Substitution energy, change in volume per atom and distance to the site's neighbours in copper-doped crystals from calculations

Here, 9 copper-doped crystals are listed with their substitution energy, change in volume per atom and distance to the site's neighbours. Each value was computed with PET-OMat-S in UPET 0.3.1.

```
crystal     crystal structure                      defect  substitution energy (eV)  change in volume (%)  mean distance to neighbours (Å)
Co2NiRuSi8             P4/mmm  Cu-doped, cell of 24 atoms                      1.31                   0.9                           2.4206
KMgF3        cubic perovskite  Cu-doped, cell of 35 atoms                      6.30                   0.8                           2.0727
Au                        fcc  Cu-doped, cell of 27 atoms                     −0.10                  −1.0                           2.8850
GaN               zinc blende  Cu-doped, cell of 32 atoms                      3.96                   0.2                           2.0112
Ag                        fcc  Cu-doped, cell of 27 atoms                      0.37                  −1.1                           2.8888
MgSnO3                    R-3  Cu-doped, cell of 40 atoms                      5.18                   0.0                           2.1626
CdZnS2                    R3m  Cu-doped, cell of 28 atoms                      1.52                  −0.7                           2.3626
Ru                        fcc  Cu-doped, cell of 27 atoms                      0.56                  −0.3                           2.7202
MgCdSn2O6                  R3  Cu-doped, cell of 40 atoms                      5.25                   0.2                           2.1930
```

Among these crystals, the change in volume per atom is largest for Cu-doped Co2NiRuSi8, with 0.9 %. It is smallest for Cu-doped Ag, with −1.1 %. Most crystals with a higher substitution energy also show a larger change in volume per atom. This does not have to hold for every pair. The trend does not hold for Cu-doped MgSnO3 and Cu-doped Co2NiRuSi8. Cu-doped MgSnO3 has a substitution energy of 5.18 eV, while Cu-doped Co2NiRuSi8 has 1.31 eV. However, Cu-doped MgSnO3 has a change in volume per atom of 0.0 %, which is smaller than the 0.9 % of Cu-doped Co2NiRuSi8. Of the crystals in the table, 3 contain magnesium. Their mean change in volume per atom is 0.3 %. The mean change in volume per atom of all others is −0.3 %. The defects are neutral. Their energies are for atoms exchanged with the pure elements.